Calculations with B3LYP in the unnamed code give the ionisation energy, electron affinity and band gap of 6 films that contain oxygen, collected in the table. The crystal structures were relaxed beforehand with PBEsol.

| crystal | crystal structure | film | ionisation energy (eV) | electron affinity (eV) | band gap (eV) |
|---|---|---|---|---|---|
| Mg3Zn2O5(110) | I4/mmm | 6.4 Å | 6.00 | 2.0 | 4.048 |
| Ca2Ti2MnO8(110) | C2/m | 15.6 Å | 7.08 | 2.9 | 4.219 |
| La2ScInO6(010) | P2_1/c | 11.7 Å | 6.74 | 2.2 | 4.547 |
| TiGeO4(100) | Cmmm | 6.4 Å | 9.15 | 4.5 | 4.633 |
| Sr2ZrTiO6(100) | I4/m | 11.2 Å | 7.27 | 2.4 | 4.896 |
| LaScO3(100) | Pnma | 11.5 Å | 6.66 | 1.5 | 5.138 |

Crystals with a higher ionisation energy tend to have a larger electron affinity as well. The trend does not hold for Sr2ZrTiO6(100) and Ca2Ti2MnO8(110). Although the ionisation energy of Sr2ZrTiO6(100) is higher (7.27 eV versus 7.08 eV), its electron affinity, 2.4 eV, is smaller than that of Ca2Ti2MnO8(110), 2.9 eV.

The mean ionisation energy is 7.83 eV among the 3 crystals that contain titanium and 6.47 eV among the others. With 9.15 eV, TiGeO4(100) shows the highest ionisation energy. Mg3Zn2O5(110) shows the lowest, with 6.00 eV.